**Substitution energy, distance to the site's neighbours and change in volume per atom of selected arsenic-doped crystals**

The table lists the substitution energy, distance to the site's neighbours and change in volume per atom of 14 arsenic-doped crystals, calculated with PBEsol in the unnamed plane-wave code.

```
crystal	crystal structure	defect	substitution energy (eV)	mean distance to neighbours (Å)	change in volume (%)
IrS2	Pnma	As-doped, cell of 48 atoms	0.945	2.4410	0.1
Si2Ge	P-3m1	As-doped, −1.2% biaxial strain in the (0001) plane, cell of 54 atoms	0.415	2.4488	0.3
SrSi2	P4_332	As-doped, cell of 24 atoms	-0.091	2.5014	1.1
Mg3Nb6O11	P-3m1	As-doped, cell of 40 atoms	5.819	2.5037	3.2
Ge3Sn	Fmm2	As-doped, cell of 32 atoms	0.302	2.5391	-0.8
HgSe	zinc blende	As-doped, cell of 32 atoms	1.042	2.5440	-0.5
SiGe2Sn	P-4m2	As-doped, cell of 32 atoms	0.327	2.5716	0.6
InP	wurtzite	As-doped, cell of 36 atoms	0.069	2.6103	0.6
WSiGe	Cm	As-doped, cell of 36 atoms	0.981	2.6948	0.6
Ir	fcc	As-doped, cell of 36 atoms	1.289	2.7275	0.3
ZrSe2	P2_1/c	As-doped, cell of 24 atoms	1.673	2.7505	-0.1
Sn2Pb5Se3S4	C2	As-doped, cell of 28 atoms	1.215	2.9067	0.0
Bi	R-3m	As-doped, cell of 32 atoms	0.170	3.1354	-1.1
Ba5Ga5Sn	P-6m2	As-doped, cell of 44 atoms	-0.722	3.3418	-1.2
```

As-doped Mg3Nb6O11 has the highest substitution energy in the table (5.819 eV) and As-doped Ba5Ga5Sn the lowest (−0.722 eV). The substitution energy and the change in volume per atom appear unrelated for these crystals.